The table below lists Fermi velocity and mean nearest-neighbour distance for 8 crystals that contain gold, all calculated with PW91 in SIESTA.

```
crystal,structure,mean Fermi velocity (×10⁵ m/s),mean nearest-neighbour distance (Å)
InAuP2,P-4m2,6.14,2.488
AlNiCuAu,F-43m,7.82,2.621
LaHfCoAu,Amm2,3.39,2.638
LaNbCoAu,Amm2,2.93,2.666
LaZrCoAu,Amm2,3.27,2.681
MgAu,CsCl type,13.71,2.851
AuBiTeSe,R3m,6.66,2.930
BaAu2,P6/mmm,6.43,3.034
```

No clear relation between mean nearest-neighbour distance and Fermi velocity appears in this table. Averaged over the 3 crystals that contain lanthanum, the Fermi velocity is 3.20 ×10⁵ m/s, against 8.15 ×10⁵ m/s for the rest.